# Table: volume per atom and maximum zone-centre phonon frequency without LO shift for crystals of two elements

Below are 16 crystals of two elements with their volume per atom and maximum zone-centre phonon frequency without LO shift, as calculated in VASP 6.6.1 with r2SCAN. Keep in mind that the mean atomic mass is worked out from the formula alone.

| crystal | volume per atom (Å³) | mean atomic mass (u) | max. phonon at Γ, no LO shift (cm⁻¹) |
|---|---|---|---|
| SrIr2 (cubic Laves) | 19.09 | 157.35 | 188.29 |
| Ag2S (Pn-3m) | 26.02 | 82.60 | 366.78 |
| Ge3Pb (Cmcm) | 27.23 | 106.27 | 263.22 |
| SiSn2 (P3m1) | 29.80 | 88.50 | 335.31 |
| K3Ba (Fm-3m) | 74.28 | 63.66 | 79.70 |
| AgRu (CsCl type) | 15.31 | 104.47 | 221.30 |
| CdCu (Fd-3m) | 15.99 | 87.98 | 166.38 |
| Si3Sb4 (P6_3/m) | 32.43 | 81.61 | 346.18 |
| FeNi (P4/mmm) | 11.16 | 57.27 | 303.75 |
| FeB2 (Pnma) | 7.10 | 25.82 | 951.25 |
| CrB (Cmcm) | 8.23 | 31.40 | 843.86 |
| LuIn3 (Cu3Au type) | 23.77 | 129.86 | 140.54 |
| TlF (rock salt) | 21.48 | 111.69 | 63.48 |
| TiSe (WC type) | 17.15 | 63.42 | 285.15 |
| MgCu2 (cubic Laves) | 14.05 | 50.47 | 310.22 |
| SrH2 (fluorite) | 16.77 | 29.88 | 884.19 |

On the whole, the mean atomic mass and the maximum zone-centre phonon frequency without LO shift move in opposite directions: a higher mean atomic mass tends to come with a lower maximum zone-centre phonon frequency without LO shift. Ge3Pb and K3Ba do not follow this. The mean atomic mass of Ge3Pb is higher (106.27 u versus 63.66 u), but its maximum zone-centre phonon frequency without LO shift of 263.22 cm⁻¹ is higher than the 79.70 cm⁻¹ of K3Ba. Of all crystals in the table, FeB2 has the highest maximum zone-centre phonon frequency without LO shift (951.25 cm⁻¹) and TlF the lowest maximum zone-centre phonon frequency without LO shift (63.48 cm⁻¹).